We calculated the minimum direct gaps of 10 crystals of two elements with G0W0@PBEsol, running the calculations in VASP 6.6.1. The table gathers the results. The structures used here were relaxed beforehand with PBE+D3(BJ), another method. The mean atomic mass was not calculated in the usual sense. You can get it from the formula alone.

| crystal | structure | minimum direct gap (eV) | mean atomic mass (u) |
|---|---|---|---|
| AuBr | P4_2/ncm | 2.49 | 138 |
| Bi2S3 | R-3m | 0.89 | 103 |
| MgTe | rock salt | 3.20 | 76 |
| CuBr | P4/nmm | 1.76 | 72 |
| CuBr | P6_3/mmc | 1.15 | 72 |
| CuBr | zinc blende | 1.27 | 72 |
| GaS | P-6m2 | 2.55 | 51 |
| ZnCl2 | R-3m | 6.31 | 45 |
| MgCl2 | R-3m | 8.07 | 32 |
| NbF5 | I4/m | 8.12 | 31 |

In this table, mean atomic mass and minimum direct gap tend to pull against each other, with a higher mean atomic mass in most cases pairing with a smaller minimum direct gap. Not every pair follows this rule. AuBr has a higher mean atomic mass than CuBr (P6_3/mmc) (138 u against 72 u), yet its minimum direct gap is larger: 2.49 eV against 1.15 eV.